**Crystals of space group F-43m that contain oxygen: lattice parameter a, longitudinal speed of sound, transverse speed of sound and Young's modulus**

Listed below are 7 crystals of space group F-43m that contain oxygen together with their lattice parameter a, longitudinal speed of sound, transverse speed of sound and Young's modulus, as calculated in SIESTA 5.4.2 at the LDA level.

```
crystal,a (Å),longitudinal speed of sound (km/s),transverse speed of sound (km/s),Young's modulus (GPa)
SiSn6O8,10.1820,3.772,2.0,55
ZnCdRh4O8,8.5649,6.060,2.5,132
SnSiO4,8.1299,7.102,2.6,50
MgGa4CdO8,8.4632,6.759,3.3,178
Mg4HfSiO8,8.3079,7.359,3.9,202
ZnAl4CdO8,8.1854,7.837,4.0,216
BaSnSO6,7.6016,6.973,4.1,241
```

There is a tendency, rather than a strict rule, for a higher transverse speed of sound to accompany a smaller lattice parameter a. The trend does not hold for Mg4HfSiO8 and SnSiO4. Although the transverse speed of sound of Mg4HfSiO8 is higher (3.9 km/s against 2.6 km/s), its lattice parameter a of 8.3079 Å is larger than the 8.1299 Å of SnSiO4. For the lattice parameter a, the extremes are SiSn6O8 (10.1820 Å) and BaSnSO6 (7.6016 Å), the former being the largest and the latter the smallest.